**Defect formation energy and gap between filled and empty levels of selenium vacancies**

Calculated defect formation energy and gap between filled and empty levels for 9 selenium vacancies follow. Method: PBEsol, program: CP2K.

<table>
<tr><th>crystal</th><th>crystal structure</th><th>defect</th><th>defect formation energy (eV)</th><th>gap between filled and empty levels (eV)</th></tr>
<tr><td>LiAsSe2</td><td>C2/m</td><td>Se vacancy (6-fold site), cell of 31 atoms</td><td>1.2</td><td>0.096</td></tr>
<tr><td>ZnCd2SeS2</td><td>P3m1</td><td>Se vacancy (site 2 of 2), cell of 35 atoms</td><td>1.8</td><td>0.919</td></tr>
<tr><td>Pb2SeS</td><td>Pmmm</td><td>Se vacancy, +0.75% biaxial strain in the (100) plane, cell of 31 atoms</td><td>1.8</td><td>0.000</td></tr>
<tr><td>SnPb5Se2S4</td><td>Cmmm</td><td>Se vacancy (site 1 of 2), cell of 23 atoms</td><td>2.0</td><td>0.000</td></tr>
<tr><td>Ge3TeSeS</td><td>P3m1</td><td>Se vacancy, cell of 23 atoms</td><td>2.2</td><td>0.270</td></tr>
<tr><td>PbSe</td><td>I4/mmm</td><td>Se vacancy, +1% biaxial strain in the (001) plane, cell of 31 atoms</td><td>2.2</td><td>0.000</td></tr>
<tr><td>Cd2SeS</td><td>P3m1</td><td>Se vacancy (site 2 of 2), cell of 31 atoms</td><td>2.7</td><td>0.977</td></tr>
<tr><td>MgZnSe2</td><td>R3m</td><td>Se vacancy (next to 3 Mg and 1 Zn), cell of 27 atoms</td><td>3.1</td><td>1.678</td></tr>
<tr><td>HfSiSe</td><td>Pmmn</td><td>Se vacancy, −1% biaxial strain in the (100) plane, cell of 23 atoms</td><td>3.3</td><td>0.000</td></tr>
</table>

Gap between filled and empty levels and defect formation energy show no clear relation in this table. The 3 crystals that contain lead have a mean gap between filled and empty levels of 0.000 eV. The others average 0.657 eV. Defects here carry no charge. Energies are given for atoms exchanged with the pure elements.